## Distance to the site's neighbours, substitution energy and change in volume per atom for a set of point defects in crystals that contain arsenic

We calculated the distance to the site's neighbours, substitution energy and change in volume per atom of 10 point defects in crystals that contain arsenic. The method was SevenNet-l3i5, and the program was SevenNet.

| crystal | crystal structure | defect | mean distance to neighbours (Å) | substitution energy (eV) | change in volume (%) |
|---|---|---|---|---|---|
| Al2AsP | P-4m2 | O-doped, cell of 32 atoms | 1.99 | −1.28 | −3.4 |
| RbFe2As2 | I4/mmm | K-doped, cell of 25 atoms | 3.79 | −0.04 | −0.7 |
| AlGa2As3 | I-4m2 | Si-doped, cell of 30 atoms | 2.42 | 0.81 | −0.5 |
| B3BiSbAs | P3m1 | Si-doped, cell of 24 atoms | 2.16 | 0.60 | −0.4 |
| Ga3Sb2As | P3m1 | Zn-doped, cell of 24 atoms | 2.62 | 0.01 | −0.2 |
| Ga2In2Sb3As | Cm | Ti-doped, cell of 32 atoms | 2.66 | 0.46 | 0.4 |
| Li3AsO4 | Pmn2_1 | N-doped, cell of 32 atoms | 1.80 | 5.05 | 0.7 |
| Al5InSb3As3 | P3m1 | Pb-doped, cell of 48 atoms | 2.80 | 0.72 | 0.7 |
| GaInAsP | R3m | Ge-doped, cell of 28 atoms | 2.57 | 0.92 | 1.2 |
| Ga2SbAs | Pmm2 | Bi-doped, cell of 24 atoms | 2.72 | 0.87 | 2.8 |

Crystals with a higher substitution energy mostly have a larger change in volume per atom as well. There are exceptions. Compare Si-doped AlGa2As3 and Ti-doped Ga2In2Sb3As: substitution energy 0.81 eV and 0.46 eV, change in volume per atom −0.5 % and 0.4 %. Here the crystal with the higher substitution energy has the smaller change in volume per atom, against the trend.

The defects are neutral. Their energies are for atoms exchanged with the pure elements.